Films that contain tellurium, ionisation energy, electron affinity and band gap

Computed with LAK (VASP): ionisation energy, electron affinity and band gap for 11 films that contain tellurium. All structures had been relaxed with PBE before these runs.

\begin{tabular}{lrrrrr}
\hline
crystal & crystal structure & film & ionisation energy (eV) & electron affinity (eV) & band gap (eV) \\
\hline
SrTe(110) & rock salt & 11.9 Å & 4.3 & 2.467 & 1.79 \\
SnPbTeSe(11-20) & R3m & 8.9 Å & 4.7 & 3.606 & 1.13 \\
NaBiTeSe(11-20) & R3m & 6.5 Å & 4.8 & 3.957 & 0.82 \\
HgTe(110) & zinc blende & 14.1 Å & 5.0 & 4.606 & 0.41 \\
Ge3TeSeS(010) & Cm & 8.0 Å & 5.1 & 3.921 & 1.18 \\
HfSiTe4(110) & Cmc2\_1 & 3.8 Å & 5.2 & 3.483 & 1.75 \\
CdPbTeSe(11-20) & R3m & 8.7 Å & 5.3 & 3.245 & 2.09 \\
MgCd4TeS4(100) & I-4m2 & 8.6 Å & 5.5 & 3.921 & 1.55 \\
CdTe(110) & zinc blende & 9.3 Å & 5.5 & 3.686 & 1.84 \\
MgCdTe2(11-20) & R3m & 7.0 Å & 5.7 & 3.390 & 2.31 \\
Cd2TeSe(11-20) & P3m1 & 11.3 Å & 5.7 & 3.984 & 1.73 \\
\hline
\end{tabular}

The electron affinity ranges from 2.467 eV for SrTe(110) to 4.606 eV for HgTe(110). Where the band gap is larger, the electron affinity is mostly smaller. Compare Cd2TeSe(11-20) and SnPbTeSe(11-20): the band gap of Cd2TeSe(11-20) is larger (1.73 eV against 1.13 eV), while its electron affinity is larger (3.984 eV against 3.606 eV).